Calculated change in volume per atom and distance to the site's neighbours for point defects in crystals that contain titanium

Each row below is one of 18 point defects in crystals that contain titanium, with its change in volume per atom and distance to the site's neighbours as calculated by SevenNet using SevenNet-l3i5.

| crystal | crystal structure | defect | change in volume (%) | mean distance to neighbours (Å) |
|---|---|---|---|---|
| LuScTi2O7 | C2 | 16.7% V | -0.154 | 1.843 |
| BaSrTi2O6 | I4mm | N-doped, cell of 40 atoms | -0.294 | 1.879 |
| TiSi2O6 | C222 | Sn-doped, cell of 36 atoms | 0.708 | 1.938 |
| Ti2N | rutile | 25% V | -4.023 | 2.002 |
| HfTi3O8 | Cmmm | Nb-doped, cell of 24 atoms | 2.167 | 2.025 |
| TiN | rock salt | 25% O | 0.773 | 2.131 |
| TiO | Pm-3m | F-doped, cell of 24 atoms | 0.627 | 2.165 |
| TiIrO4 | Pmmm | P-doped, cell of 24 atoms | 4.593 | 2.196 |
| ZrHf4TiN6 | Cm | 25% Nb | -1.093 | 2.271 |
| TiV3O8 | P2/m | 12.5% P | 15.084 | 2.274 |
| Ti3IrSi4 | Pm | 6.25% Ga | 0.598 | 2.677 |
| SrTiO3 | I4/mcm | Lu-doped, cell of 40 atoms | -1.260 | 2.679 |
| Ti3WSi8 | Amm2 | Sn-doped, cell of 48 atoms | 1.239 | 2.716 |
| ZrHfTi2Si8 | Pm | Ag-doped, cell of 24 atoms | 2.495 | 2.810 |
| Ti5Se4 | I4/m | I-doped, cell of 27 atoms | 0.551 | 2.837 |
| Sr2HfTiO6 | I4/m | Pb-doped, cell of 30 atoms | 0.270 | 2.874 |
| TiOsP | P-62m | 11.1% Nb | 0.723 | 2.920 |
| Ti3Pd5 | P4/mmm | Mg-doped, cell of 32 atoms | 0.325 | 2.934 |

If you sort by distance to the site's neighbours, Mg-doped Ti3Pd5 comes out on top with 2.934 Å, while LuScTi2O7 with 16.7% V sits at the bottom with 1.843 Å. For these crystals, change in volume per atom and distance to the site's neighbours vary largely independently of each other.